**Crystals that contain sulfur: volume per atom, formation energy and band gap**

Using PBE+D3(BJ) as implemented in SIESTA, we obtain the volume per atom, formation energy and band gap of 9 crystals that contain sulfur, shown in the table.

| crystal | structure | volume per atom (Å³) | formation energy (eV/atom) | band gap (eV) |
|---|---|---|---|---|
| AlAgS2 | R3m | 18.3 | -0.822 | 1.7 |
| LiAgGeS3 | P2_1 | 21.0 | -0.647 | 1.6 |
| NaAgGeS3 | P2_1 | 23.7 | -0.604 | 1.4 |
| SiS2 | CdI2 type | 17.7 | -0.893 | 1.3 |
| Hg5PbS6 | Pm | 26.6 | -0.373 | 0.8 |
| CdHgS2 | P3m1 | 26.0 | -0.505 | 0.4 |
| AlGaIn2S6 | P-6m2 | 21.1 | -0.790 | 0.2 |
| Zn3Hg3Te2Se3S | P31m | 27.5 | -0.332 | 0.2 |
| MgHg3Te2S2 | P3m1 | 29.6 | -0.483 | 0.0 |

The formation energy mostly increases along with the volume per atom: a larger volume per atom usually comes with a higher formation energy. Compared with LiAgGeS3, AlGaIn2S6 has a larger volume per atom (21.1 Å³ against 21.0 Å³) but a lower formation energy (-0.790 eV/atom against -0.647 eV/atom), contrary to the trend. MgHg3Te2S2 has the largest volume per atom in the table (29.6 Å³), and SiS2 has the smallest volume per atom (17.7 Å³).